**Crystals of space group P6_3/mmc, computed volume per atom and density**

Below are volume per atom and density of 6 crystals of space group P6_3/mmc. The values come from PBE calculations run in VASP. The mean atomic mass column comes from the chemical formula, not from the calculations.

| crystal | volume per atom (Å³) | density (g/cm³) | mean atomic mass (u) |
|---|---|---|---|
| Rh2Ir | 14.25 | 15.5 | 133 |
| NaI2 | 40.37 | 3.8 | 92 |
| Ge2P | 18.98 | 5.1 | 59 |
| Co3W2 | 13.25 | 13.6 | 109 |
| Li3Os | 13.27 | 6.6 | 53 |
| Hf2C | 16.71 | 12.2 | 123 |

Crystals with a higher density mostly have a smaller volume per atom. An exception: Rh2Ir has a higher density than Co3W2 (15.5 g/cm³, 13.6 g/cm³), while its volume per atom of 14.25 Å³ is larger than the 13.25 Å³ of Co3W2. The higher density of Rh2Ir comes from heavier atoms, not tighter packing. Mean atomic mass is 133 u for Rh2Ir and 109 u for Co3W2. Since density is mean atomic mass divided by volume per atom, this outweighs the larger volume per atom of Rh2Ir. Volume per atom ranges from 13.25 Å³ for Co3W2 to 40.37 Å³ for NaI2.